**Densities of states near the Fermi level for a set of crystals of space group Pm**

This table contains densities of states near the Fermi level of 6 crystals of space group Pm. The values come from r2SCAN+rVV10 calculations run in VASP. All structures were first relaxed with PBE and then used as input. The column for mean atomic mass is computed from the formula alone.

| crystal | DOS within 0.2 eV of the Fermi level (states/eV per atom) | mean atomic mass (u) |
|---|---|---|
| PdPt3Si4 | 0.23 | 100.50 |
| HfTi3Si4 | 0.27 | 54.30 |
| Ti3TaSi4 | 0.46 | 54.61 |
| Ti3NbSi4 | 0.46 | 43.61 |
| Ti3VSi4 | 0.51 | 38.36 |
| ZrTi2MoSi4 | 0.51 | 49.41 |

Where the density of states near the Fermi level is higher, the mean atomic mass is usually lower. Compared with HfTi3Si4, Ti3TaSi4 has a higher density of states near the Fermi level (0.46 states/eV per atom against 0.27 states/eV per atom) but a higher mean atomic mass (54.61 u against 54.30 u), contrary to the tendency.